**Films with (11-20) faces: ionisation energy, band gap and electron affinity**

The table gives ionisation energy, band gap and electron affinity for 15 films with (11-20) faces, calculated with HSE03 in VASP 6.6.1. Before these calculations, all structures had been relaxed with PBEsol.

```
crystal	crystal structure	film	ionisation energy (eV)	band gap (eV)	electron affinity (eV)
BeSiP2(11-20)	–	11 Å, P at the surface	5.58	0.6	5.0
Be3Si3SbP5(11-20)	–	11 Å, Sb at the surface	5.25	0.6	4.6
Al3As2P(11-20)	P3m1	9.9 Å	5.81	1.3	4.5
CdO(11-20)	wurtzite	3.6 Å	6.79	2.3	4.5
B2PN(11-20)	R3m	8.7 Å	5.14	0.9	4.3
Al4GaP5(11-20)	R3m	7.7 Å	6.06	1.9	4.2
Al4InP5(11-20)	R3m	7.8 Å	6.00	1.9	4.1
Al2GaP2N(11-20)	P3m1	7.3 Å	5.98	2.1	3.9
GaInSb2(11-20)	P3m1	8.9 Å	5.02	1.3	3.7
AlGaInP3(11-20)	P3m1	4.0 Å	6.00	2.5	3.5
CdTe(11-20)	wurtzite	9.2 Å	5.78	2.3	3.5
AgHF2(11-20)	R-3m	3.7 Å	7.55	4.1	3.4
LiAlS2(11-20)	P3m1	11.3 Å	6.62	3.2	3.4
Si2Ge(11-20)	P3m1	5.9 Å, H-capped	5.11	2.0	3.1
BN(11-20)	wurtzite	6.4 Å	7.19	4.8	2.4
```

A larger electron affinity tends to go with a smaller band gap, with some exceptions. The tendency fails for CdO(11-20) and GaInSb2(11-20): electron affinity 4.5 eV against 3.7 eV, band gap 2.3 eV against 1.3 eV. The crystal with the larger electron affinity, CdO(11-20), has the larger band gap. Band gap values of 2.5 eV for AlGaInP3(11-20) and 2.0 eV for Si2Ge(11-20) give another exception: the band gap of AlGaInP3(11-20) is larger, although its electron affinity is larger (3.5 eV against 3.1 eV). Split by whether they contain phosphorus, the crystals give mean electron affinities of 4.3 eV for the 8 that do and 3.4 eV for the others. Of all entries, BeSiP2(11-20) has the largest electron affinity (5.0 eV) and BN(11-20) the smallest (2.4 eV).